# The lattice parameter a, lattice parameter b, effective hole mass and band gap of crystals of space group P-1 that contain oxygen from calculation

We calculated the lattice parameter a, lattice parameter b, effective hole mass and band gap of 6 crystals of space group P-1 that contain oxygen with LDA in SIESTA 5.4.2. The table collects the results.

| crystal | a (Å) | b (Å) | hole mass (mₑ) | band gap (eV) |
|---|---|---|---|---|
| Zn3CdSe4O12 | 5.1091 | 5.8568 | 1.978 | 3.20 |
| Hf2SiGeO8 | 4.5687 | 5.3384 | 1.962 | 2.68 |
| HfSi2GeO8 | 4.3906 | 5.1792 | 1.577 | 2.56 |
| Zr2HfTiO8 | 4.7520 | 5.6658 | 2.155 | 2.49 |
| Sn5PbO8 | 4.8331 | 5.8860 | 1.022 | 1.17 |
| HfSiGePbO8 | 4.6551 | 5.4738 | 1.681 | 1.04 |

Of all entries, Zn3CdSe4O12 has the largest lattice parameter a and HfSi2GeO8 the smallest lattice parameter a, with 5.1091 Å and 4.3906 Å. As a tendency, a larger lattice parameter b is found together with a larger lattice parameter a. Compared with Sn5PbO8, Zn3CdSe4O12 has the larger lattice parameter a (5.1091 Å against 4.8331 Å), yet its lattice parameter b is smaller, at 5.8568 Å against 5.8860 Å.